In the table, 10 films with (11-20) faces are given with their mean nearest-neighbour distance, minimum direct gap and ionisation energy, which were obtained from PBE calculations in Quantum ESPRESSO 7.5.

| crystal | crystal structure | film | mean nearest-neighbour distance (Å) | minimum direct gap (eV) | ionisation energy (eV) |
|---|---|---|---|---|---|
| AlN(11-20) | wurtzite | 9.4 Å | 1.85 | 2.9 | 5.82 |
| LiTaO3(11-20) | R3c | 7.8 Å | 1.91 | 3.1 | 7.00 |
| VTlC2(11-20) | R3m | 5.2 Å | 1.96 | 0.4 | 4.46 |
| GePb3C2(11-20) | P3m1 | 6.0 Å | 2.13 | 0.4 | 3.69 |
| AlP(11-20) | wurtzite | 11.7 Å | 2.35 | 1.9 | 5.76 |
| GaInP2(11-20) | P3m1 | 8.1 Å | 2.41 | 1.7 | 5.43 |
| CdS(11-20) | wurtzite | 6.3 Å | 2.51 | 2.0 | 6.08 |
| CdPbSeS(11-20) | R3m | 4.1 Å | 2.59 | 2.3 | 5.16 |
| ZnCd2Te3(11-20) | P3m1 | 6.8 Å | 2.73 | 1.5 | 5.28 |
| CsK3Cl4(11-20) | R-3m | 9.2 Å | 3.12 | 4.3 | 5.72 |

In general, the ionisation energy is higher where the minimum direct gap is larger. CsK3Cl4(11-20) and CdS(11-20) go against this. Although the minimum direct gap of CsK3Cl4(11-20) (4.3 eV) is larger than that of CdS(11-20) (2.0 eV), a lower ionisation energy is obtained for CsK3Cl4(11-20): 5.72 eV against 6.08 eV. Another exception is given by CdPbSeS(11-20) and AlP(11-20). The larger minimum direct gap is found for CdPbSeS(11-20) (2.3 eV against 1.9 eV), but its ionisation energy of 5.16 eV is lower than the 5.76 eV of AlP(11-20).